## Computed outward shift of the neighbours, maximum shift of a host atom and defect formation energy for indium vacancies

Calculations with MACE-MPA-0+D3(BJ) in MACE provided the outward shift of the neighbours, maximum shift of a host atom and defect formation energy of 17 indium vacancies, which are listed in the table below.

\begin{tabular}{lrrrrr}
\hline
crystal & crystal structure & defect & mean outward shift of neighbours (Å) & max. shift of a host atom (Å) & defect formation energy (eV) \\
\hline
In5Sb2P3 & Cm & In vacancy (site 4 of 5), cell of 29 atoms & -0.33 & 0.642 & 1.437 \\
GaInTe2 & P-6m2 & In vacancy, cell of 31 atoms & -0.62 & 1.033 & 1.607 \\
Al2In2BAs5 & Cm & In vacancy (site 2 of 2), cell of 29 atoms & -0.37 & 0.469 & 1.762 \\
GaIn3Se4 & P3m1 & In vacancy (site 2 of 3), cell of 31 atoms & -0.41 & 1.611 & 2.194 \\
Ga3In4As7 & R3m & In vacancy (site 2 of 4), cell of 41 atoms & -0.45 & 0.485 & 2.212 \\
Al2InAs3 & P3m1 & In vacancy, cell of 23 atoms & -0.43 & 0.478 & 2.288 \\
In3AsP2 & P3m1 & In vacancy (next to 3 As and 1 P), cell of 23 atoms & -0.34 & 0.386 & 2.320 \\
AlIn6As5P2 & Cm & In vacancy (site 6 of 6), cell of 27 atoms & -0.39 & 0.432 & 2.413 \\
Ga2InP3 & P6\_3mc & In vacancy, cell of 35 atoms & -0.37 & 0.420 & 2.570 \\
GaIn3P4 & Cm & In vacancy (site 1 of 3), cell of 31 atoms & -0.27 & 0.359 & 2.824 \\
In6SbAsP4 & C222 & In vacancy (next to 4 P), cell of 23 atoms & -0.24 & 0.261 & 3.032 \\
Al3In2Sb3P2 & R3m & In vacancy (next to 4 P), cell of 29 atoms & -0.13 & 0.173 & 3.261 \\
Sc3InN4 & Pmmm & In vacancy, cell of 31 atoms & 0.06 & 0.122 & 3.641 \\
AlGaIn6N8 & P3m1 & In vacancy (site 2 of 2), cell of 31 atoms & 0.08 & 0.161 & 5.625 \\
ScAl2In3N6 & P3m1 & In vacancy (site 2 of 3), cell of 35 atoms & 0.02 & 0.219 & 5.728 \\
InAlN2 & Pmc2\_1 & In vacancy, cell of 31 atoms & 0.17 & 0.297 & 5.908 \\
GaInO3 & R3c & In vacancy, cell of 39 atoms & 0.14 & 0.185 & 7.803 \\
\hline
\end{tabular}

Among these crystals, the In vacancy in GaInO3 has the highest defect formation energy, at 7.803 eV, and the In vacancy in In5Sb2P3 the lowest, at 1.437 eV. For most pairs of crystals, the one with the larger maximum shift of a host atom has the lower defect formation energy. The comparison of the In vacancy in InAlN2 with the In vacancy in Al3In2Sb3P2 departs from the trend: the maximum shift of a host atom is 0.297 Å for the In vacancy in InAlN2 and 0.173 Å for the In vacancy in Al3In2Sb3P2, but the defect formation energy is 5.908 eV and 3.261 eV, so the In vacancy in InAlN2 has the higher value. The trend also fails for the In vacancy in GaInO3 relative to the In vacancy in Sc3InN4. Although the maximum shift of a host atom of the In vacancy in GaInO3, at 0.185 Å, is larger than the 0.122 Å of the In vacancy in Sc3InN4, the defect formation energy of the In vacancy in GaInO3 is higher, with 7.803 eV compared with 3.641 eV. Of the crystals in the table, 4 contain nitrogen. Their mean defect formation energy is 5.226 eV, against 2.748 eV for the others.

Only neutral defects are considered, and their energies assume atoms exchanged with the pure elements.